Calculated bulk moduli of crystals of space group Fm-3m

For 7 crystals of space group Fm-3m I computed the bulk moduli with r2SCAN. The calculations were carried out in the unnamed plane-wave code, and the table summarizes the results. Unlike the other columns, the mean atomic mass is not a result of the calculations but is fixed by the formula.

| crystal | bulk modulus (GPa) | mean atomic mass (u) |
|---|---|---|
| Y | 37 | 88.9 |
| Cd | 53 | 112.4 |
| CdSe | 70 | 95.7 |
| PtSn2 | 106 | 144.2 |
| Cu3Sn | 126 | 77.3 |
| Fe3Ge | 155 | 60.0 |
| Ni3Al | 201 | 50.8 |

The bulk modulus and the mean atomic mass broadly run against each other in this table. A higher bulk modulus usually comes with a lower mean atomic mass. An exception is PtSn2: its bulk modulus of 106 GPa is higher than that of Y (37 GPa), but its mean atomic mass is higher, 144.2 u compared with 88.9 u. In this set, the bulk modulus is highest for Ni3Al and lowest for Y, at 201 GPa and 37 GPa respectively.